Computed values for crystals that contain lithium: maximum atomic spin moment and band gap

The table lists the maximum atomic spin moment and band gap of 6 crystals that contain lithium. The values were calculated with PBEsol in GPAW. All structures were first relaxed with r2SCAN. The values were then calculated on these structures. The mean atomic mass comes from the formula alone, not from the calculations.

```
crystal              mean atomic mass (u)  max. spin moment of an atom (μB)  band gap (eV)
LiVPO5 (Aem2)                          21                              0.96          0.482
Li6VBr8 (Fm-3m)                        49                              2.50          1.204
Li6VBr7Cl (I4mm)                       46                              2.50          1.212
Li6VBr4Cl4 (I4/mmm)                    37                              2.49          1.251
Li6VCl8 (Fm-3m)                        25                              2.48          1.388
Li6VBr2Cl6 (Fm-3m)                     31                              2.49          1.391
```

The table shows a tendency. The larger the maximum atomic spin moment, the higher the mean atomic mass, in most cases.